**Calculated minimum direct gaps across crystals of space group Cc**

Using GPAW with HSE06@PBE, we calculated the minimum direct gaps of 15 crystals of space group Cc, and the results are collected in the table. Structures used here were relaxed beforehand with PBE. Unlike the other columns, the mean atomic mass comes directly from the formula, not from calculation.

| crystal | minimum direct gap (eV) | mean atomic mass (u) |
|---|---|---|
| YInTe3 | 1.289 | 117.31 |
| Ga2Te3 | 1.365 | 104.45 |
| Au2SnS3 | 2.050 | 101.47 |
| AlAgTeSe | 1.913 | 85.36 |
| SrAgAsS3 | 3.105 | 61.10 |
| GaIn2N3 | 0.996 | 56.90 |
| SnO2 | 3.756 | 50.24 |
| GeSnO4 | 4.440 | 42.56 |
| HfCO4 | 6.469 | 42.42 |
| NbSbO5 | 3.776 | 42.09 |
| HfSi2N4 | 3.320 | 41.53 |
| GeO2 | 5.196 | 34.88 |
| Li2GeS3 | 3.425 | 30.45 |
| SiGeN2O | 5.180 | 28.95 |
| GeCO4 | 5.779 | 24.77 |

HfCO4 has the largest minimum direct gap in the table, at 6.469 eV, and GaIn2N3 the smallest, at 0.996 eV. Crystals with a higher mean atomic mass mostly have a smaller minimum direct gap, though there are exceptions. For HfCO4 (mean atomic mass 42.42 u, minimum direct gap 6.469 eV) and Li2GeS3 (mean atomic mass 30.45 u, minimum direct gap 3.425 eV), the tendency fails: the higher mean atomic mass belongs to HfCO4, yet its minimum direct gap is larger. The comparison of Au2SnS3 with GaIn2N3 runs against the tendency too: mean atomic mass is 101.47 u for Au2SnS3 and 56.90 u for GaIn2N3, so Au2SnS3 has the higher mean atomic mass, but minimum direct gap is 2.050 eV for Au2SnS3 and 0.996 eV for GaIn2N3, which makes it larger for Au2SnS3. Of the entries, 7 contain oxygen. Their mean minimum direct gap is 4.942 eV, against 2.183 eV for the remainder.